In the table that follows, each of 8 point defects in crystals that contain tin is listed with its defect formation energy, maximum shift of a host atom, density of states near the Fermi level and outward shift of the neighbours, as calculated in Quantum ESPRESSO with PBE.

```
crystal,crystal structure,defect,defect formation energy (eV),max. shift of a host atom (Å),DOS within 0.4 eV of the Fermi level (states/eV per atom),mean outward shift of neighbours (Å)
PtSn,NiAs type,"Pt vacancy, cell of 31 atoms",0.167,0.081,0.408,-0.06
Au5Sn,R32,"Au-on-Sn antisite, cell of 24 atoms",0.126,0.044,0.299,-0.03
GeSn,zinc blende,"Sn-on-Ge antisite, cell of 32 atoms",0.137,0.128,0.079,0.13
Si2Ge5Sn,R3m,"Si-on-Ge antisite (site 4 of 5), cell of 32 atoms",0.067,0.045,0.079,-0.04
LiRuSn4,I4/mcm,"Li-on-Sn antisite, cell of 24 atoms",0.445,0.217,0.438,-0.02
SiGe4Sn3,P3m1,"Ge vacancy (next to 3 Ge and 1 Si), cell of 31 atoms",1.974,0.300,0.256,-0.28
LiScSn,half-Heusler,"Sn-on-Sc antisite, cell of 24 atoms",1.314,0.108,0.291,-0.11
Zr4Hf3Sn,Pmm2,"Hf-on-Zr antisite (next to 5 Hf, 1 Sn and 6 Zr), cell of 32 atoms",0.019,0.022,1.036,-0.01
```

If we order the crystals by maximum shift of a host atom, the defect formation energy mostly increases along the list, so a larger maximum shift of a host atom tends to come with a higher defect formation energy. The Sn-on-Ge antisite in GeSn and the Pt vacancy in PtSn go against this tendency. The Sn-on-Ge antisite in GeSn has the larger maximum shift of a host atom (0.128 Å against 0.081 Å), yet its defect formation energy is lower: 0.137 eV against 0.167 eV.

We treat the defects as neutral and take their energies for atoms exchanged with the pure elements.